### Table of distance to the site's neighbours and change in volume per atom for point defects in crystals that contain magnesium

I calculated the distance to the site's neighbours and change in volume per atom of 6 point defects in crystals that contain magnesium with rSCAN in GPAW 26.7.0, and the table below lists the results.

| crystal | crystal structure | defect | mean distance to neighbours (Å) | change in volume (%) |
|---|---|---|---|---|
| MgHgSe2 | P3m1 | 25% Sb | 2.818 | 5.02 |
| Mg3P2 | Pn-3m | 25% Se | 2.811 | 2.74 |
| Mg6ZnSnO8 | C2/m | 16.7% Al | 1.920 | 1.62 |
| Mg2Zn3CdS6 | P3m1 | 16.7% P | 2.399 | 0.29 |
| MgZnTe2 | P-4m2 | 12.5% Sb | 2.703 | -0.02 |
| Li2MgTl | Heusler | 25% Zn | 2.837 | -2.24 |

Sorting by the distance to the site's neighbours does not bring the change in volume per atom into any recognisable order. Mean distance to the site's neighbours: 2.341 Å over the 3 crystals that contain zinc, 2.822 Å over all others. The distance to the site's neighbours of Li2MgTl with 25% Zn, 2.837 Å, is the largest distance to the site's neighbours here, while that of Mg6ZnSnO8 with 16.7% Al, 1.920 Å, is the smallest distance to the site's neighbours.